### Computed band gap and energy above the bulk: sheets that contain tungsten

For this exercise we took 12 sheets that contain tungsten and calculated their band gap and energy above the bulk with PBE+D3(BJ), using the unnamed plane-wave code. The results are in the table.

```
crystal             form  band gap (eV)  energy above the bulk (J/m²)
Cu2WP2Cl2       3 layers            0.0                          0.46
NbWSe4          2 layers            0.0                          0.66
ReW2MoS8    single layer            0.0                          0.59
NbWSeS3         2 layers            0.0                          0.58
TaNbWSe4S2  single layer            0.3                          0.57
W3Se2S4         4 layers            0.4                          0.62
WMoSe3S         3 layers            0.8                          0.60
WSeS            5 layers            0.8                          0.60
WTeS        single layer            1.5                          0.51
W2TeS3      single layer            1.6                          0.59
WMoS4       single layer            1.8                          0.54
W4MoS10     single layer            1.9                          0.54
```

In this set of crystals, the energy above the bulk told us little about the band gap. We saw no clear pattern between them. The 6 crystals that contain selenium had a mean energy above the bulk of 0.60 J/m². For the other crystals the mean was 0.54 J/m². The highest energy above the bulk in the table belonged to NbWSe4, with 0.66 J/m², and the lowest to Cu2WP2Cl2, with 0.46 J/m².